For 8 crystals of space group I4/mmm, I calculated the maximum atomic spin moment, formation energy and volume per atom with LDA, using VASP 6.6.1. The values are collected below. The mean atomic mass is not a result of the calculations. It follows directly from the formula.

```
crystal       max. spin moment of an atom (μB)  formation energy (eV/atom)  volume per atom (Å³)  mean atomic mass (u)
Fe2Ni                                    2.123                       0.017                 10.39                    57
Fe3Ni4Pt                                 2.692                      -0.056                 11.01                    75
Ca3Fe2O6                                 2.155                      -2.552                 11.05                    30
Fe3Co4Pt                                 2.701                       0.032                 11.11                    75
Cr2WMoPb4O12                             2.332                      -1.978                 11.79                    70
Ba2GaFeO4F2                              3.139                      -2.719                 12.36                    50
FeSiGe                                   0.000                      -0.356                 12.91                    52
Ba3Fe2O6                                 3.238                      -2.357                 14.63                    56
```

There is a general tendency for the mean atomic mass to be higher in crystals whose formation energy is higher, with some departures. This does not hold for Fe2Ni and Fe3Ni4Pt. Although the formation energy of Fe2Ni is higher (0.017 eV/atom compared with -0.056 eV/atom), its mean atomic mass is lower (57 u compared with 75 u).